# Calculated minimum direct gap and formation energy for crystals of four elements

For this table we calculated the minimum direct gap and formation energy of 9 crystals of four elements, using PBE as implemented in GPAW 26.7.0. The mean atomic mass column needs no calculation of its own, since the formula fixes it.

| crystal | minimum direct gap (eV) | formation energy (eV/atom) | mean atomic mass (u) |
|---|---|---|---|
| BaSrHf2O6 (Imm2) | 3.9 | -3.3078 | 67.8 |
| Sc2SiSnO7 (Cm) | 3.9 | -2.7374 | 31.7 |
| ZrHfPb2O6 (Cm) | 3.1 | -2.4968 | 78.0 |
| BaZrFe2O6 (R3) | 1.0 | -2.1505 | 43.6 |
| MgV2SnO8 (Amm2) | 0.9 | -1.9192 | 31.1 |
| Tl6SbAsO6 (Cm) | 1.3 | -0.8087 | 108.5 |
| MgZnCd2Se4 (Pm) | 1.0 | -0.7911 | 78.8 |
| Zn8Te3Se3S2 (Pm) | 0.5 | -0.6030 | 75.4 |
| Na3Tl2Ag3Se4 (Cm) | 1.1 | -0.5086 | 93.1 |

On the whole, minimum direct gap and formation energy move in opposite directions here: a larger minimum direct gap usually comes with a lower formation energy. One exception is Na3Tl2Ag3Se4. Its minimum direct gap is larger than that of MgV2SnO8 (1.1 eV against 0.9 eV), yet its formation energy is higher (-0.5086 eV/atom against -1.9192 eV/atom). If you split the table, the 3 crystals that contain selenium come to a mean minimum direct gap of 0.9 eV, compared with 2.4 eV for the rest.

These calculations cover properties, not whether a crystal can be made, and some of the crystals listed are purely hypothetical.